# Table of volume per atom, formation energy and density for crystals that contain zinc

For 9 crystals that contain zinc, the volume per atom, formation energy and density given here come from PBEsol calculations run in VASP.

```
crystal,structure,volume per atom (Å³),formation energy (eV/atom),density (g/cm³)
Mg3Zn4O7,R3m,11.9,-1.998,4.462
Zn3Ga2O6,R3m,11.1,-1.675,5.857
MgZn2S3,R3m,20.3,-0.999,3.426
La2Zn3Pd4Ge3,P6/mmm,18.0,-0.643,8.602
Li2Zn3Te4,P-43m,26.0,-0.578,5.116
ZnCdTe2,I-42d,30.9,-0.386,5.818
CsZn4As3,P4/mmm,22.5,-0.276,5.700
ZnSnAs2,Amm2,25.1,-0.105,5.521
ZnCu2GeTe4,Ama2,26.6,-0.099,6.042
```

Among these crystals, the largest volume per atom belongs to ZnCdTe2 and the smallest volume per atom to Zn3Ga2O6. In general, the volume per atom is larger where the formation energy is higher. CsZn4As3 and Li2Zn3Te4 go against this tendency: CsZn4As3 has the higher formation energy (−0.276 eV/atom against −0.578 eV/atom), yet its volume per atom is smaller (22.5 Å³ against 26.0 Å³). Another counterexample comes from ZnSnAs2, whose formation energy (−0.105 eV/atom) is higher than that of ZnCdTe2 (−0.386 eV/atom). Its volume per atom, however, is smaller, at 25.1 Å³ versus 30.9 Å³ for ZnCdTe2. The mean volume per atom is 27.8 Å³ for the 3 crystals that contain tellurium and 18.1 Å³ for all others.